**Survey of substitution energy, distance to the site's neighbours and change in volume per atom in point defects in crystals that contain titanium**

For this screening we calculated the substitution energy, distance to the site's neighbours and change in volume per atom of 18 point defects in crystals that contain titanium using MACE-MPA-0 as implemented in MACE, and the results are collected in the table.

<table>
<tr><th>crystal</th><th>crystal structure</th><th>defect</th><th>substitution energy (eV)</th><th>mean distance to neighbours (Å)</th><th>change in volume (%)</th></tr>
<tr><td>TiSiO4</td><td>Cmmm</td><td>Cl-doped, cell of 24 atoms</td><td>4.3</td><td>2.22</td><td>4.1</td></tr>
<tr><td>ZrTi2Pb3O9</td><td>Cmm2</td><td>Sb-doped, cell of 30 atoms</td><td>5.8</td><td>1.94</td><td>2.0</td></tr>
<tr><td>TiCdAg2O4</td><td>P-3m1</td><td>Ta-doped, cell of 32 atoms</td><td>1.7</td><td>2.06</td><td>1.8</td></tr>
<tr><td>TiTaNbC3</td><td>P3m1</td><td>Sn-doped, cell of 24 atoms</td><td>5.5</td><td>2.27</td><td>1.7</td></tr>
<tr><td>HfTiS4</td><td>Pc</td><td>Cl-doped, cell of 24 atoms</td><td>-0.8</td><td>2.62</td><td>1.0</td></tr>
<tr><td>TiTaSi2</td><td>Immm</td><td>As-doped, +1% biaxial strain in the (010) plane, cell of 32 atoms</td><td>0.2</td><td>2.89</td><td>1.0</td></tr>
<tr><td>TiW</td><td>Cmmm</td><td>Sc-doped, cell of 32 atoms</td><td>0.9</td><td>2.81</td><td>0.8</td></tr>
<tr><td>TiTaSi2Ge2</td><td>C2</td><td>Hf-doped, cell of 36 atoms</td><td>-0.2</td><td>2.93</td><td>0.8</td></tr>
<tr><td>Ti6AlSiC4</td><td>P-6m2</td><td>B-doped, cell of 48 atoms</td><td>1.5</td><td>2.19</td><td>0.7</td></tr>
<tr><td>TiSi2</td><td>Fddd</td><td>Nb-doped, cell of 36 atoms</td><td>0.0</td><td>2.69</td><td>0.7</td></tr>
<tr><td>TiO2</td><td>Pbcn</td><td>N-doped, cell of 24 atoms</td><td>4.4</td><td>1.96</td><td>0.6</td></tr>
<tr><td>Ti2ReB2</td><td>P4/mbm</td><td>W-doped, cell of 30 atoms</td><td>0.6</td><td>2.62</td><td>0.6</td></tr>
<tr><td>Hf2Ti3N5</td><td>C2/m</td><td>O-doped, cell of 30 atoms</td><td>-1.7</td><td>2.30</td><td>0.5</td></tr>
<tr><td>TiMo7</td><td>Cmmm</td><td>Nb-doped, cell of 32 atoms</td><td>0.3</td><td>2.75</td><td>0.4</td></tr>
<tr><td>Ti2Si3C5</td><td>Cm</td><td>B-doped, cell of 30 atoms</td><td>1.4</td><td>2.04</td><td>0.4</td></tr>
<tr><td>HfTi5N6</td><td>C2/m</td><td>C-doped, cell of 24 atoms</td><td>1.5</td><td>2.15</td><td>0.4</td></tr>
<tr><td>Ti5CN4</td><td>I4/m</td><td>W-doped, cell of 30 atoms</td><td>2.4</td><td>2.14</td><td>0.0</td></tr>
<tr><td>TiCr2</td><td>cubic Laves</td><td>Mn-doped, cell of 24 atoms</td><td>-0.3</td><td>2.41</td><td>-0.2</td></tr>
</table>

There is a general tendency for a larger distance to the site's neighbours to come with a lower substitution energy, with some exceptions. Compare Sn-doped TiTaNbC3 with B-doped Ti2Si3C5: the distance to the site's neighbours is larger for Sn-doped TiTaNbC3 (2.27 Å against 2.04 Å), while the substitution energy is higher (5.5 eV against 1.4 eV). The distance to the site's neighbours hardly separates Sn-doped TiTaNbC3 from O-doped Hf2Ti3N5 (2.27 Å against 2.30 Å), while the substitution energy does, at 5.5 eV and -1.7 eV. The substitution energy spans from -1.7 eV for O-doped Hf2Ti3N5 up to 5.8 eV for Sb-doped ZrTi2Pb3O9.

We consider neutral defects only, with energies given for atoms exchanged with the pure elements.